**Band gap, minimum optical phonon frequency and elastic constant C11 of crystals that contain hafnium**

For 12 crystals that contain hafnium, band gap, minimum optical phonon frequency and elastic constant C11 were calculated with PBE, using VASP. The table gives the results.

| crystal | structure | band gap (eV) | min. optical phonon at Γ (cm⁻¹) | C11 (GPa) |
|---|---|---|---|---|
| MgHfAs2 | I-42d | 1.2 | 59.4 | 67 |
| HfAg3 | Cu3Au type | 0.0 | 73.3 | 117 |
| ZrHfPb2O6 | R3m | 3.1 | -63.9 | 229 |
| Hf2Si3C5 | R3m | 0.8 | 11.4 | 303 |
| NaLaHf2O6 | P4/mmm | 3.5 | -76.2 | 324 |
| BaSrHf2O6 | P4/mmm | 3.6 | 40.8 | 325 |
| CaHfO3 | cubic perovskite | 3.7 | -152.3 | 357 |
| HfAl2GeO6 | P4/mmm | 2.0 | -236.4 | 367 |
| Zr2HfN3 | I4/mmm | 0.0 | 139.9 | 452 |
| HfTiC2 | P4/mmm | 0.0 | 217.5 | 470 |
| HfTi2CN2 | I4/mmm | 0.0 | 183.2 | 471 |
| HfSi5N8 | R-3m | 1.9 | 106.7 | 537 |

HfTiC2 has the highest minimum optical phonon frequency in the table, 217.5 cm⁻¹. HfAl2GeO6 has the lowest, -236.4 cm⁻¹. As a rule, where the minimum optical phonon frequency is higher, the band gap is smaller. Against the trend, BaSrHf2O6 has a higher minimum optical phonon frequency than HfAl2GeO6, 40.8 cm⁻¹ against -236.4 cm⁻¹, and a band gap that is larger, 3.6 eV against 2.0 eV. Mean minimum optical phonon frequency: -97.6 cm⁻¹ for the 5 crystals that contain oxygen, 113.1 cm⁻¹ for the others. Imaginary frequencies appear in the table as negative values. Where one occurs, the structure is not stable as given.